Calculated defect formation energy, outward shift of the neighbours and maximum shift of a host atom of point defects in crystals that contain oxygen

We calculated the defect formation energy, outward shift of the neighbours and maximum shift of a host atom of 16 point defects in crystals that contain oxygen with PBEsol, using the unnamed plane-wave code. The values are collected below.

```json
[
  {"crystal": "TaNbAl2N4O2", "crystal structure": "P1", "defect": "N vacancy (site 1 of 4), cell of 29 atoms", "defect formation energy (eV)": 4.30, "mean outward shift of neighbours (Å)": -0.10, "max. shift of a host atom (Å)": 0.20},
  {"crystal": "AgAuO", "crystal structure": "Cmme", "defect": "Au-on-Ag antisite, cell of 24 atoms", "defect formation energy (eV)": 0.40, "mean outward shift of neighbours (Å)": -0.09, "max. shift of a host atom (Å)": 0.17},
  {"crystal": "TiIrO4", "crystal structure": "Cmmm", "defect": "O vacancy (next to 2 Ir and 1 Ti), cell of 23 atoms", "defect formation energy (eV)": 3.71, "mean outward shift of neighbours (Å)": -0.06, "max. shift of a host atom (Å)": 0.10},
  {"crystal": "VMnO4", "crystal structure": "Cmmm", "defect": "Mn-on-V antisite, cell of 24 atoms", "defect formation energy (eV)": 2.32, "mean outward shift of neighbours (Å)": 0.00, "max. shift of a host atom (Å)": 0.03},
  {"crystal": "KBe2BO3F2", "crystal structure": "R32", "defect": "F vacancy, cell of 35 atoms", "defect formation energy (eV)": 6.69, "mean outward shift of neighbours (Å)": 0.08, "max. shift of a host atom (Å)": 0.08},
  {"crystal": "Ba2ZrTiO6", "crystal structure": "Fm-3m", "defect": "O vacancy, cell of 39 atoms", "defect formation energy (eV)": 5.95, "mean outward shift of neighbours (Å)": 0.08, "max. shift of a host atom (Å)": 0.10},
  {"crystal": "PbO2", "crystal structure": "Pbcn", "defect": "Pb vacancy, cell of 23 atoms", "defect formation energy (eV)": 9.75, "mean outward shift of neighbours (Å)": 0.09, "max. shift of a host atom (Å)": 0.41},
  {"crystal": "Zn2SiO4", "crystal structure": "I-42d", "defect": "Zn vacancy, cell of 27 atoms", "defect formation energy (eV)": 6.45, "mean outward shift of neighbours (Å)": 0.10, "max. shift of a host atom (Å)": 0.12},
  {"crystal": "Mg6ZnCrO8", "crystal structure": "P4/mmm", "defect": "Mg vacancy (site 2 of 3), cell of 31 atoms", "defect formation energy (eV)": 2.03, "mean outward shift of neighbours (Å)": 0.12, "max. shift of a host atom (Å)": 0.15},
  {"crystal": "Al2Ga2SnO8", "crystal structure": "C2/m", "defect": "Al vacancy, cell of 38 atoms", "defect formation energy (eV)": 12.50, "mean outward shift of neighbours (Å)": 0.15, "max. shift of a host atom (Å)": 0.28},
  {"crystal": "Zn2Cd3O5", "crystal structure": "R-3m", "defect": "Cd vacancy (site 1 of 2), cell of 29 atoms", "defect formation energy (eV)": 3.36, "mean outward shift of neighbours (Å)": 0.16, "max. shift of a host atom (Å)": 0.16},
  {"crystal": "Ti3GeO8", "crystal structure": "C2/m", "defect": "Ge vacancy, cell of 47 atoms", "defect formation energy (eV)": 10.21, "mean outward shift of neighbours (Å)": 0.19, "max. shift of a host atom (Å)": 0.24},
  {"crystal": "SrCaIr3O8", "crystal structure": "R3m", "defect": "Ca-on-Ir antisite, cell of 26 atoms", "defect formation energy (eV)": -4.40, "mean outward shift of neighbours (Å)": 0.24, "max. shift of a host atom (Å)": 0.27},
  {"crystal": "Hf2WMoO10", "crystal structure": "Cm", "defect": "Hf vacancy (site 1 of 2), cell of 27 atoms", "defect formation energy (eV)": 13.58, "mean outward shift of neighbours (Å)": 0.28, "max. shift of a host atom (Å)": 1.17},
  {"crystal": "GeBi2O5", "crystal structure": "Cmc2_1", "defect": "Bi vacancy, cell of 31 atoms", "defect formation energy (eV)": 6.73, "mean outward shift of neighbours (Å)": 0.38, "max. shift of a host atom (Å)": 0.79},
  {"crystal": "Mg2V2O7", "crystal structure": "C2/m", "defect": "O vacancy (2-fold site), cell of 32 atoms", "defect formation energy (eV)": 3.74, "mean outward shift of neighbours (Å)": 0.46, "max. shift of a host atom (Å)": 0.47}
]
```

The largest outward shift of the neighbours in the table belongs to the O vacancy in Mg2V2O7 (0.46 Å), the smallest to the N vacancy in TaNbAl2N4O2 (-0.10 Å). There is a general tendency for the maximum shift of a host atom to be larger in crystals where the outward shift of the neighbours is larger. Compare the F vacancy in KBe2BO3F2 and the N vacancy in TaNbAl2N4O2: the outward shift of the neighbours of the F vacancy in KBe2BO3F2 is larger (0.08 Å against -0.10 Å), while its maximum shift of a host atom of 0.08 Å is smaller than the 0.20 Å of the N vacancy in TaNbAl2N4O2.

Defect energies are given for neutral defects, with atoms exchanged with the pure elements.